### Volume per atom, formation energy and minimum direct gap for a set of crystals that contain silicon

For 17 crystals that contain silicon, the volume per atom, formation energy and minimum direct gap were calculated with r2SCAN, using the unnamed plane-wave code. The values are collected below.

\begin{tabular}{lrrrr}
\hline
crystal & structure & volume per atom (Å³) & formation energy (eV/atom) & minimum direct gap (eV) \\
\hline
Si2Ge2Sn & R3m & 24.0 & 0.101 & 0.2 \\
Sr3Si2Sb4 & C2/c & 32.9 & -0.754 & 0.8 \\
Ag2SiTe3 & Cmc2\_1 & 30.5 & -0.101 & 0.9 \\
ZnAg2SiSe2S2 & C2 & 22.3 & -0.517 & 1.4 \\
MgCu2SiSe2S2 & Fmm2 & 20.2 & -0.746 & 1.7 \\
ZrSi5N8 & R-3m & 9.2 & -0.971 & 2.2 \\
TiSi2SnO8 & Cmmm & 9.5 & -2.621 & 2.3 \\
Si7SnC8 & R3m & 11.0 & -0.140 & 2.4 \\
SnSiO4 & P-3m1 & 21.7 & -1.992 & 2.5 \\
CdSiO3 & R-3 & 10.3 & -2.214 & 3.2 \\
Ba2SiO4 & I4/mmm & 14.0 & -2.903 & 3.7 \\
MgSi2SnO7 & C2 & 11.3 & -2.714 & 4.4 \\
TiSiO4 & F-43m & 20.5 & -3.092 & 4.8 \\
SiGeO4 & I-4 & 15.3 & -2.370 & 5.6 \\
SiO2 & P6\_222 & 13.6 & -3.011 & 6.5 \\
SiC3O8 & C2 & 8.6 & -1.407 & 7.6 \\
K2SiF6 & Fm-3m & 14.4 & -3.417 & 8.6 \\
\hline
\end{tabular}

The largest minimum direct gap in the set belongs to K2SiF6 at 8.6 eV, the smallest to Si2Ge2Sn at 0.2 eV. As a tendency, the crystals with the larger minimum direct gaps are those with the lower formation energies, with some exceptions.

This does not hold for SiC3O8 against Ba2SiO4. With 7.6 eV its minimum direct gap is larger than the 3.7 eV of Ba2SiO4, but its formation energy is higher: -1.407 eV/atom compared with -2.903 eV/atom. Taking only the 9 crystals that contain oxygen, the mean minimum direct gap comes to 4.5 eV, against 2.3 eV for the remaining ones.